Table below has 12 crystals of space group P4mm that contain oxygen. Columns: effective hole mass, volume per atom and minimum direct gap. All values calculated with PBE in the unnamed plane-wave code.

| crystal | hole mass (mₑ) | volume per atom (Å³) | minimum direct gap (eV) |
|---|---|---|---|
| KTaBi2O6 | 1.27 | 15.3 | 1.8 |
| Ti2SnPb3O9 | 0.72 | 14.5 | 2.4 |
| ZrTi2Pb3O9 | 0.62 | 14.4 | 2.9 |
| HfSnPb2O6 | 0.73 | 14.4 | 2.5 |
| ZrTiPb2O6 | 0.58 | 14.3 | 2.9 |
| HfTi2Pb3O9 | 0.62 | 14.3 | 2.9 |
| PbTiO3 | 0.61 | 14.1 | 2.9 |
| HfTi2Sn3O9 | 0.56 | 14.1 | 2.0 |
| HfTiPb2O6 | 0.57 | 14.0 | 2.9 |
| TiSnPb2O6 | 0.64 | 13.9 | 2.1 |
| Ba3HfTi2O9 | 1.28 | 13.7 | 2.1 |
| KSc2TaO6 | 1.90 | 13.1 | 2.0 |

Sorting by volume per atom says little about minimum direct gap here. KTaBi2O6 has the largest volume per atom in the table, 15.3 Å³. KSc2TaO6 has the smallest, 13.1 Å³.